This table covers 11 crystals that contain silicon. Their effective electron mass and band gap come from PBE calculations run in SIESTA 5.4.2. The crystal structures were relaxed beforehand with r2SCAN. No calculation enters the mean atomic mass, which the formula alone fixes.

<table>
<tr><th>crystal</th><th>electron mass (mₑ)</th><th>mean atomic mass (u)</th><th>band gap (eV)</th></tr>
<tr><td>Si2SnPbO8 (Pm)</td><td>0.29</td><td>42.51</td><td>0.684</td></tr>
<tr><td>ZrSiC2 (P6_3mc)</td><td>0.47</td><td>35.83</td><td>0.847</td></tr>
<tr><td>Si2GeSnO8 (Pm)</td><td>0.34</td><td>31.29</td><td>2.204</td></tr>
<tr><td>Si2GeSnO8 (Pmmm)</td><td>0.33</td><td>31.29</td><td>2.239</td></tr>
<tr><td>Zn2SiSnO6 (R3)</td><td>0.26</td><td>37.35</td><td>2.532</td></tr>
<tr><td>ZrSiO4 (P2_12_12)</td><td>0.99</td><td>30.55</td><td>2.963</td></tr>
<tr><td>Si3Ge3N8 (C2)</td><td>0.41</td><td>29.59</td><td>3.027</td></tr>
<tr><td>MgZnSi2O6 (C2/c)</td><td>0.47</td><td>24.18</td><td>4.343</td></tr>
<tr><td>HfSiO4 (P2)</td><td>0.59</td><td>45.10</td><td>4.801</td></tr>
<tr><td>LuYSi2O7 (C2)</td><td>0.51</td><td>39.28</td><td>4.859</td></tr>
<tr><td>SiO2 (P3_221)</td><td>0.75</td><td>20.03</td><td>6.098</td></tr>
</table>

At 0.99 mₑ, the effective electron mass of ZrSiO4 is the largest in the set, and at 0.26 mₑ, that of Zn2SiSnO6 is the smallest. The band gap and the effective electron mass mostly rise together across the table. The tendency fails for Zn2SiSnO6 and ZrSiC2. Although Zn2SiSnO6 has the larger band gap, 2.532 eV against 0.847 eV, its effective electron mass of 0.26 mₑ is smaller than the 0.47 mₑ of ZrSiC2. Of the crystals listed, 4 contain tin. Their mean effective electron mass is 0.30 mₑ, while that of the others is 0.60 mₑ.